### Table of volume per atom, density and band gap for crystals of three elements

Calculations with r2SCAN, performed in GPAW, yield the volume per atom, density and band gap of the 15 crystals of three elements listed below. The mean atomic mass is determined by the formula alone and requires no calculation.

```
crystal      structure  volume per atom (Å³)  mean atomic mass (u)  density (g/cm³)  band gap (eV)
ZnSiO3             R-3                  9.02                  28.3            5.210            4.7
HfTi3N4           Cmmm                 10.12                  47.3            7.758            0.0
ScNbO4            P2/c                 11.58                  33.6            4.825            4.1
TiGeO3            Amm2                 12.18                  33.7            4.594            2.2
Y3H5C            P-62m                 12.87                  31.5            4.069            0.0
K2MgF4          I4/mmm                 14.69                  25.5            2.882            7.5
ScRhTe    half-Heusler                 20.67                  91.8            7.375            0.8
AgAu2Sn          P-6m2                 21.89                 155.1           11.769            0.0
LiNbSe3           Imm2                 22.19                  67.4            5.040            0.0
ZnGa2Se4           I-4                 24.15                  74.4            5.115            2.0
Be5HgTe6            Cm                 24.44                  84.3            5.726            2.0
InAlSb2           C222                 25.41                  96.3            6.296            0.0
AgSbTe2         P4/mmm                 28.05                 121.2            7.175            0.0
AlGa2Sb3            Cm                 28.93                  88.6            5.086            0.6
In4SbAs3          Amm2                 30.04                 100.7            5.568            0.0
```

Of all crystals listed, AgAu2Sn has the highest density (11.769 g/cm³) and K2MgF4 the lowest (2.882 g/cm³). The density and the mean atomic mass tend to rise together across the table. A counterexample is provided by HfTi3N4 and In4SbAs3. The density is 7.758 g/cm³ for HfTi3N4 and 5.568 g/cm³ for In4SbAs3, so that of HfTi3N4 is higher. The mean atomic mass is 47.3 u for HfTi3N4 and 100.7 u for In4SbAs3, so that of HfTi3N4 is lower. Density equals mean atomic mass over volume per atom. The volume per atom is 30.04 Å³ for In4SbAs3 and 10.12 Å³ for HfTi3N4, and the larger volume of In4SbAs3 more than compensates for its heavier atoms. That is why In4SbAs3 is the less dense crystal. The tendency is also violated by ZnSiO3 relative to TiGeO3. With 5.210 g/cm³, the density of ZnSiO3 is higher than the 4.594 g/cm³ of TiGeO3, whereas the mean atomic mass of ZnSiO3 is lower, at 28.3 u against 33.7 u. Although the atoms of TiGeO3 are heavier, it is the less dense of the two, because they occupy more room: 12.18 Å³ per atom, against 9.02 Å³ for ZnSiO3. Density being mean atomic mass divided by volume per atom, this accounts for the difference completely.